This table holds calculated values, not measured ones: the band gap and volume per atom of 8 crystals of space group F-43m that contain scandium, obtained with r2SCAN in the unnamed plane-wave code.

\begin{tabular}{lrr}
\hline
crystal & band gap (eV) & volume per atom (Å³) \\
\hline
MgScTlAg & 0.00 & 20.574 \\
K2ScBO4 & 3.62 & 15.095 \\
CaMg4Sc & 0.00 & 25.579 \\
LiScCo4Se8 & 1.04 & 19.513 \\
ScInPdPt & 0.00 & 17.443 \\
BaLiScTeO6 & 1.83 & 12.045 \\
LiScAuSn & 0.00 & 18.488 \\
BaCaScTaO6 & 3.68 & 13.422 \\
\hline
\end{tabular}

I find the largest volume per atom for CaMg4Sc, 25.579 Å³, and the smallest for BaLiScTeO6, 12.045 Å³. As a tendency, the volume per atom falls as the band gap rises in this table. LiScCo4Se8 and ScInPdPt go against this: with 1.04 eV against 0.00 eV, LiScCo4Se8 has the larger band gap, while its volume per atom (19.513 Å³) is larger than that of ScInPdPt (17.443 Å³). Of the crystals in the table, 3 contain oxygen. Their mean volume per atom is 13.521 Å³, while the others average 20.319 Å³.